We calculated the elastic constant C44 and bulk modulus of 17 crystals of space group P3m1 with PET-OMAD-S in UPET. The results are collected in the table below.

| crystal | C44 (GPa) | bulk modulus (GPa) |
|---|---|---|
| Zn2Cd4Se3S3 | 16.24 | 57.8 |
| GeSn2C | 32.47 | 72.7 |
| TaNb5CN5 | 186.72 | 285.9 |
| ZrNb3Mo2N6 | 216.89 | 303.0 |
| Zn3Cd3TeS5 | 14.54 | 61.2 |
| ZrTa4WC6 | 207.35 | 299.3 |
| Li2AlGa2As | 25.52 | 51.6 |
| Si2Sn3Pb3 | 12.78 | 40.1 |
| Be3Cd3Se2S4 | 20.58 | 64.8 |
| GaIn2SbAs2 | 21.87 | 49.6 |
| Hf3VC2N2 | 49.45 | 235.7 |
| CdHgS2 | 12.44 | 59.3 |
| MgPb2SeS2 | 43.13 | 56.0 |
| TaVWC3 | 199.43 | 317.1 |
| ZnCd4HgTe4Se2 | 12.21 | 44.1 |
| Si4Ge3Pb2C3 | 41.06 | 90.5 |
| Cd4TeSe2S | 13.06 | 49.3 |

The table shows a tendency for the elastic constant C44 to increase with the bulk modulus. Some crystals do not fit this tendency. Zn3Cd3TeS5 and Li2AlGa2As do not follow this tendency. Zn3Cd3TeS5 has the higher bulk modulus (61.2 GPa against 51.6 GPa), but its elastic constant C44 is lower (14.54 GPa against 25.52 GPa).